We calculated maximum shift of a host atom and gap between filled and empty levels for 9 point defects in crystals that contain zinc. The method was PBE. The program was GPAW. The results are listed below.

```
crystal,crystal structure,defect,max. shift of a host atom (Å),gap between filled and empty levels (eV)
ZnSe,P6_422,"H interstitial, cell of 25 atoms",1.032,0.00
Li2ZnCdP2,R3m,"P vacancy (next to 3 Cd, 4 Li and 1 Zn), cell of 23 atoms",0.240,0.00
ZnHgS2,P3m1,"Hg-on-Zn antisite, cell of 36 atoms",0.185,0.37
Mg3ZnF8,Pmmm,"F vacancy (site 2 of 4), cell of 35 atoms",0.165,0.31
CdZnS2,Pm,"Zn-on-S antisite (site 5 of 6), cell of 24 atoms",0.132,0.00
ZnSiCl6,R-3,"Zn vacancy, cell of 31 atoms",0.125,0.00
ZnCdGe2O6,R3,"Cd-on-Zn antisite, cell of 40 atoms",0.117,1.73
ZnCdHgS3,P3m1,"Cd-on-Hg antisite, cell of 24 atoms",0.038,0.66
Mg2ZnO3,P-3m1,"O vacancy (next to 6 Mg), cell of 23 atoms",0.016,0.95
```

The maximum shifts of a host atom mostly run against the gaps between filled and empty levels. A crystal with a larger gap between filled and empty levels usually has a smaller maximum shift of a host atom. The Hg-on-Zn antisite in ZnHgS2 and the Zn vacancy in ZnSiCl6 are one exception to this. The gap between filled and empty levels of the Hg-on-Zn antisite in ZnHgS2 is larger (0.37 eV against 0.00 eV). Its maximum shift of a host atom is larger (0.185 Å against 0.125 Å). The maximum shift of a host atom ranges from 0.016 Å for the O vacancy in Mg2ZnO3 to 1.032 Å for the H interstitial in ZnSe.